The table lists 11 point defects in crystals that contain oxygen with their distance to the site's neighbours and change in volume per atom, calculated with PET-OMat-S in UPET 0.3.1.

| crystal | crystal structure | defect | mean distance to neighbours (Å) | change in volume (%) |
|---|---|---|---|---|
| K2RuMoO6 | P4/mmm | Ga-doped, cell of 40 atoms | 2.0350 | 0.393 |
| MgO | wurtzite | Ga-doped, cell of 36 atoms | 1.9123 | 0.345 |
| CoPtO2 | R-3m | 25% Cu | 1.9909 | 2.301 |
| Ba2HfTiO6 | Amm2 | Ni-doped, cell of 40 atoms | 2.0802 | -0.340 |
| Ba2SiO4 | Pnma | Pb-doped, cell of 28 atoms | 2.3865 | 0.606 |
| Mg2ZnCdO4 | P3m1 | 6.25% Cl | 2.4019 | 4.111 |
| TiSi3O8 | P2/m | Nb-doped, cell of 48 atoms | 1.9960 | 0.967 |
| SiO2 | I4_1/amd | 25% N | 1.8234 | 3.073 |
| NbAlPb2O6 | P4/mmm | 8.33% F | 2.1539 | 0.803 |
| LaAlO3 | Imma | 12.5% Zn | 2.0604 | 2.224 |
| BPO4 | I-4 | Si-doped, cell of 48 atoms | 1.6252 | 2.851 |

In this table, the distance to the site's neighbours and the change in volume per atom show no clear relation. With distances to the site's neighbours of 2.3865 Å and 2.4019 Å, Pb-doped Ba2SiO4 and Mg2ZnCdO4 with 6.25% Cl are almost equal in this respect. Their changes in volume per atom, 0.606 % and 4.111 %, are not. Of all entries, Mg2ZnCdO4 with 6.25% Cl has the largest distance to the site's neighbours (2.4019 Å) and Si-doped BPO4 has the smallest (1.6252 Å).